The table below gives the bulk modulus and minimum optical phonon frequency of 15 crystals of four elements. I calculated all values with PET-OMat-S in UPET.

```
crystal,structure,bulk modulus (GPa),min. optical phonon at Γ (cm⁻¹)
Ti2Ta2Si3Ge,Pmm2,141.8,77.59
MgCd3HgS5,R3m,52.9,24.88
Al5Co2NiIr2,P2/m,187.8,106.24
FeNi3PtRu3,P-4m2,214.0,115.91
In3Ni2Cu2Sn,Pmm2,83.5,44.17
TaNbAl4Ni2,Cm,138.7,71.80
NbCo4Ir2W,Amm2,262.4,98.42
Ti2AlCo4Ag,Cmmm,158.5,97.16
MnFe2Co3Ni2,Pmmm,125.0,147.07
MgPbTeSe,R3m,44.4,58.11
ZnFeCo4S8,F-43m,96.9,133.41
CsSrAl7Ge,P4mm,42.6,35.70
Ni3MoSi2Ge2,Pm,153.3,109.35
Ca4NbSbS8,C2/m,39.7,-122.98
Sc4AlInOs2,Pmmm,100.5,61.66
```

MnFe2Co3Ni2 has the highest minimum optical phonon frequency in the table, at 147.07 cm⁻¹, while Ca4NbSbS8 has the lowest, at -122.98 cm⁻¹. As a tendency, the bulk modulus and the minimum optical phonon frequency rise together: the crystals whose bulk modulus is higher are mostly those whose minimum optical phonon frequency is higher.

Compared with MnFe2Co3Ni2, NbCo4Ir2W has a higher bulk modulus, 262.4 GPa against 125.0 GPa. Its minimum optical phonon frequency, however, is lower: 98.42 cm⁻¹ for NbCo4Ir2W and 147.07 cm⁻¹ for MnFe2Co3Ni2. Averaged over the 3 crystals that contain iron, the minimum optical phonon frequency is 132.13 cm⁻¹. For the rest of the table, the mean is 55.17 cm⁻¹. I list imaginary phonon frequencies in the table as negative numbers. Wherever one appears, the structure is not stable in this form.